# Computed mean nearest-neighbour distance, density and band gap in crystals that contain strontium

The mean nearest-neighbour distance, density and band gap shown below were computed for 18 crystals that contain strontium using optB88-vdW in SIESTA 5.4.2. Unlike the other columns, the mean atomic mass is fixed by the formula and needs no calculation.

\begin{tabular}{lrrrr}
\hline
crystal & mean nearest-neighbour distance (Å) & density (g/cm³) & mean atomic mass (u) & band gap (eV) \\
\hline
BaSrHfPbO6 (F-43m) & 2.2618 & 7.691 & 70.66 & 1.90 \\
SrZn5 (P6/mmm) & 2.7172 & 6.300 & 69.09 & 0.00 \\
BaSrHf2O6 (P4/mmm) & 2.2526 & 7.795 & 67.79 & 3.60 \\
Sr2HfSnO6 (C2/m) & 2.1694 & 6.803 & 56.84 & 3.58 \\
Sr2HfSnO6 (I4/m) & 2.1866 & 6.812 & 56.84 & 3.70 \\
SrO (P4/nmm) & 2.4638 & 5.133 & 51.81 & 3.25 \\
SrO (zinc blende) & 2.4234 & 3.926 & 51.81 & 2.53 \\
Sr2LaRuO6 (R-3) & 2.1315 & 5.647 & 51.12 & 0.27 \\
Sr2LaNbO6 (Fm-3m) & 2.2413 & 5.169 & 50.30 & 3.00 \\
Sr2ZrSnO6 (I4/m) & 2.1995 & 5.704 & 48.12 & 3.53 \\
SrSi2 (P4\_132) & 2.6970 & 3.355 & 47.93 & 0.00 \\
Sr2NbInO6 (Fm-3m) & 2.1867 & 5.667 & 47.90 & 3.54 \\
SrCaRu2O6 (I-42m) & 2.0960 & 5.872 & 42.58 & 0.00 \\
BaSrTi2O6 (I4mm) & 2.0992 & 5.458 & 41.67 & 1.80 \\
BaSrTi2O6 (Fm-3m) & 2.1525 & 5.506 & 41.67 & 1.78 \\
Sr2ZrTiO6 (P4/mcc) & 2.1276 & 5.172 & 41.03 & 2.55 \\
SrAl2SnO6 (R32) & 1.9860 & 5.484 & 35.63 & 0.49 \\
BaSrP4O12 (P2/m) & 1.8314 & 4.261 & 30.05 & 5.09 \\
\hline
\end{tabular}

The mean nearest-neighbour distance ranges from 1.8314 Å for BaSrP4O12 to 2.7172 Å for SrZn5. Crystals with a larger mean nearest-neighbour distance tend to have a higher mean atomic mass as well. Not every pair follows this pattern. Although SrSi2 has a larger mean nearest-neighbour distance than Sr2HfSnO6 (C2/m), 2.6970 Å versus 2.1694 Å, its mean atomic mass of 47.93 u is lower than that of Sr2HfSnO6 (C2/m), which is 56.84 u. Consider BaSrHf2O6 and Sr2LaNbO6: their mean nearest-neighbour distances nearly coincide (2.2526 Å and 2.2413 Å), whereas the mean atomic mass is 67.79 u for the former and 50.30 u for the latter.